# Data brief: minimum direct gaps of crystals that contain indium

Below are minimum direct gaps of 13 crystals that contain indium. None of the values is measured. They were computed in VASP 6.6.1 with PBEsol+D3(BJ). Structure relaxation used a different method: r2SCAN. Mean atomic mass is derived from the formula. It is not an output of the calculations.

```
crystal	structure	mean atomic mass (u)	minimum direct gap (eV)
GaIn5AsP5	Pmm2	72.8	0.37
AlGaIn2AsP3	Cm	61.8	0.78
AlInAs2	I-42d	72.9	0.71
SrIn2Se4	Cccm	90.4	1.72
In5AsP4	Imm2	77.3	0.26
InGaZnO4	R3m	44.8	1.15
Al3InO6	R-3	29.2	3.91
AlInP2	I-42d	50.9	1.58
NaIn2CuTe2Se2	C2	91.2	0.27
GaInCdO4	R3m	51.6	0.64
GaIn3S6	R3	60.7	0.50
InAlSb2	I-42d	96.3	0.48
MgGaInO4	R3m	39.0	2.20
```

The minimum direct gap and the mean atomic mass tend to move in opposite directions. Crystals with a larger minimum direct gap mostly have a lower mean atomic mass. Not every pair fits. For SrIn2Se4, the minimum direct gap is 1.72 eV, larger than the 0.64 eV of GaInCdO4. Its mean atomic mass of 90.4 u is higher than the 51.6 u of GaInCdO4.